Each row of the table is one of 17 crystals that contain yttrium. The columns hold maximum zone-centre phonon frequency without LO shift, band gap and effective hole mass, and these were computed in the unnamed code with r2SCAN.

| crystal | max. phonon at Γ, no LO shift (cm⁻¹) | band gap (eV) | hole mass (mₑ) |
|---|---|---|---|
| YTaO4 (P2/c) | 815.43 | 4.589 | 1.89 |
| LuYSc2O6 (Imm2) | 704.03 | 4.018 | 1.15 |
| Y2ScAlO6 (P-6m2) | 847.74 | 3.634 | 1.49 |
| YAl2InO6 (Cm) | 817.27 | 3.370 | 1.74 |
| LaYSc2O6 (P4/mmm) | 803.52 | 3.064 | 0.73 |
| YScV2O8 (I-4) | 841.55 | 2.860 | 1.98 |
| YAlBN3 (P3m1) | 1068.08 | 1.935 | 0.94 |
| YGaN2 (R-3m) | 604.60 | 1.932 | 0.71 |
| LiYTe2 (R3m) | 274.49 | 1.792 | 1.06 |
| YAlCO (P6_3mc) | 796.95 | 1.675 | 0.63 |
| YSc2In2N5 (R3m) | 620.94 | 1.597 | 0.43 |
| Y3ZnTlP4 (P-43m) | 307.49 | 1.208 | 0.81 |
| Y2Sc2InN5 (C2/m) | 602.11 | 1.154 | 0.60 |
| YSc3GaN5 (R3m) | 657.85 | 0.705 | 0.58 |
| YSc2N3 (Immm) | 556.52 | 0.402 | 0.37 |
| YSc2N3 (I4/mmm) | 604.24 | 0.381 | 0.36 |
| YSc4N5 (I4/mmm) | 664.52 | 0.318 | 0.35 |

The largest effective hole mass in this set belongs to YScV2O8, and the smallest effective hole mass belongs to YSc4N5. Their values are 1.98 mₑ and 0.35 mₑ. Compare the columns for band gap and effective hole mass. Where the band gap is larger, the effective hole mass is mostly larger too.

The tendency does not hold everywhere. Take LuYSc2O6 and YScV2O8. The band gap of LuYSc2O6 is 4.018 eV and that of YScV2O8 is 2.860 eV, so LuYSc2O6 has the larger band gap. Even so, the effective hole mass of LuYSc2O6 is smaller than that of YScV2O8, 1.15 mₑ compared with 1.98 mₑ. Averaged over the 7 crystals that contain oxygen, the effective hole mass is 1.37 mₑ. Averaged over all other crystals, it is 0.62 mₑ.